Density, electron mean free path at 300 K, volume per atom and basal-plane phonon-limited resistivity at 300 K of crystals of two elements

For 17 crystals of two elements we calculated the density, electron mean free path at 300 K, volume per atom and basal-plane phonon-limited resistivity at 300 K with r2SCAN, using the unnamed plane-wave code, and the results are collected in the following table.

```
crystal	structure	density (g/cm³)	electron mean free path at 300 K (nm)	volume per atom (Å³)	basal-plane phonon-limited resistivity at 300 K (μΩ cm)
Ta2Ru	I4/mmm	15.563	3.48	16.5	39.7
Zr3N	P6_322	6.522	7.16	18.3	64.4
Ta2N	P-31m	15.666	6.05	13.3	41.0
PtRu5	P-6m2	14.031	5.79	13.8	9.5
Ru3Mo	P6_3/mmc	11.858	3.70	14.0	29.8
OsO2	rutile	11.595	10.68	10.6	17.4
TiMo7	P4/mmm	9.572	14.50	15.6	6.5
Ti5Ru3	P4/mmm	7.535	7.65	14.9	14.6
Cu2Sn	P4/nmm	8.678	13.75	15.7	6.0
TaV	P4/mmm	12.204	1.90	15.8	26.8
Nb2C	P-31m	7.795	5.71	14.0	42.5
In3Au2	P-3m1	10.551	7.25	23.2	14.6
Al2Ru	P4/mmm	5.151	14.06	16.7	6.7
Cu2Si	P-62m	7.133	11.30	12.0	15.6
Ti5Cu3	P4/mmm	5.970	4.75	14.9	38.6
InPd5	R32	11.456	16.12	15.6	6.8
Cu3Pd	P6_3/mmc	9.963	31.10	12.4	3.0
```

As a rule of thumb for this table, the electron mean free path at 300 K is shorter in crystals whose basal-plane phonon-limited resistivity at 300 K is higher. The tendency does not hold everywhere. Compare Zr3N and TaV: the basal-plane phonon-limited resistivity at 300 K is 64.4 μΩ cm for Zr3N and 26.8 μΩ cm for TaV, while the electron mean free path at 300 K is 7.16 nm for Zr3N and 1.90 nm for TaV, so the electron mean free path at 300 K of Zr3N is longer. Of the crystals in the table, Zr3N has the highest basal-plane phonon-limited resistivity at 300 K, at 64.4 μΩ cm, and Cu3Pd has the lowest basal-plane phonon-limited resistivity at 300 K, at 3.0 μΩ cm.